Given: the maximum shift of a host atom, outward shift of the neighbours and defect formation energy of 7 scandium vacancies in crystals that contain nitrogen, as calculated with SevenNet-l3i5 in SevenNet.

```
crystal     crystal structure                                      defect  max. shift of a host atom (Å)  mean outward shift of neighbours (Å)  defect formation energy (eV)
Sc2AlIn3N6                 Pm  Sc vacancy (site 1 of 2), cell of 23 atoms                           0.19                                 0.153                         6.742
Sc6AlInN8                Pmmm  Sc vacancy (site 1 of 3), cell of 31 atoms                           0.20                                 0.148                         6.871
YSc2AlN4                 C2/m                Sc vacancy, cell of 31 atoms                           0.31                                 0.205                         7.171
Sc3AlN4                  C2/m  Sc vacancy (site 2 of 2), cell of 31 atoms                           0.21                                 0.159                         7.334
Sc5InN6                 P-3m1  Sc vacancy (site 1 of 3), cell of 35 atoms                           0.17                                 0.157                         7.558
Sc3Al2InN6               P3m1  Sc vacancy (site 3 of 3), cell of 47 atoms                           0.12                                 0.114                         7.608
YScInN3                  P3m1                Sc vacancy, cell of 23 atoms                           0.15                                 0.140                         7.948
```

Of these, the Sc vacancy in YSc2AlN4 has the largest maximum shift of a host atom (0.31 Å) and the Sc vacancy in Sc3Al2InN6 the smallest maximum shift of a host atom (0.12 Å). Crystals with a larger maximum shift of a host atom mostly have a larger outward shift of the neighbours. The tendency does not hold for the Sc vacancy in Sc6AlInN8 against the Sc vacancy in Sc5InN6. With a maximum shift of a host atom of 0.20 Å against 0.17 Å, the Sc vacancy in Sc6AlInN8 still has an outward shift of the neighbours of 0.148 Å, which is smaller than the 0.157 Å of the Sc vacancy in Sc5InN6.